## Lattice parameter a and band gap of crystals of space group P4_2/mcm

For 10 crystals of space group P4_2/mcm, the lattice parameter a and band gap given below were obtained from r2SCAN calculations performed in VASP. The mean atomic mass is not a result of the calculations but follows directly from the chemical formula.

| crystal | a (Å) | band gap (eV) | mean atomic mass (u) |
|---|---|---|---|
| FeGePb | 6.61 | 0.0 | 111.9 |
| Cs2TiAg2Te4 | 6.55 | 1.2 | 115.5 |
| K2TiAg2Te4 | 6.39 | 1.0 | 94.7 |
| Rb2TiCu2S4 | 5.59 | 1.9 | 52.7 |
| Y2O3 | 5.35 | 0.9 | 45.2 |
| LaAl2BiO6 | 5.32 | 3.4 | 49.8 |
| Sb2O3 | 5.23 | 0.0 | 58.3 |
| Sc2O3 | 5.02 | 0.8 | 27.6 |
| As2O3 | 4.94 | 0.0 | 39.6 |
| P2O3 | 4.71 | 0.0 | 22.0 |

Crystals with a higher mean atomic mass tend to have a larger lattice parameter a. The tendency does not hold for Sb2O3 relative to Y2O3: with 58.3 u against 45.2 u, Sb2O3 has the higher mean atomic mass, but its lattice parameter a of 5.23 Å is smaller than that of Y2O3, 5.35 Å. Averaged over the 6 crystals that contain oxygen, the lattice parameter a is 5.09 Å. For the remaining crystals, the mean is 6.29 Å. The smallest lattice parameter a in the table is that of P2O3 (4.71 Å), and the largest lattice parameter a is that of FeGePb (6.61 Å). For P2O3 4.71 Å, As2O3 4.94 Å, Sb2O3 5.23 Å, which differ only in one element taken down a group, the lattice parameter a grows steadily.